For 6 crystals of space group P-6 that contain nitrogen, the formation energy and lattice parameter c were calculated with rev-vdW-DF2, using VASP. The results are given in the following table.

| crystal | formation energy (eV/atom) | c (Å) |
|---|---|---|
| ZrCrN2 | −1.03 | 5.681 |
| ZrMoN2 | −1.21 | 5.843 |
| ZrWN2 | −1.17 | 5.857 |
| AlIn2B3N6 | −0.49 | 6.784 |
| GaIn2B3N6 | −0.32 | 7.015 |
| Ga3In2BN6 | −0.03 | 7.054 |

The formation energy and the lattice parameter c tended to rise together: where the formation energy was higher, the lattice parameter c was usually larger as well. A comparison of ZrCrN2 and ZrMoN2 gave a contrary result: ZrCrN2 had a higher formation energy (−1.03 eV/atom, against −1.21 eV/atom for ZrMoN2), but its lattice parameter c was smaller (5.681 Å, against 5.843 Å). Separating the 3 crystals that contain indium from the others gave a mean formation energy of −0.28 eV/atom for the former and −1.14 eV/atom for the latter. No uniform direction of change in the formation energy was found down the group, as the series ZrCrN2 −1.03 eV/atom, ZrMoN2 −1.21 eV/atom, ZrWN2 −1.17 eV/atom showed. The highest formation energy in the table was found for Ga3In2BN6 (−0.03 eV/atom), the lowest for ZrMoN2 (−1.21 eV/atom). The calculations themselves did not show that all the crystals were attainable, and some were known only as theoretical structures.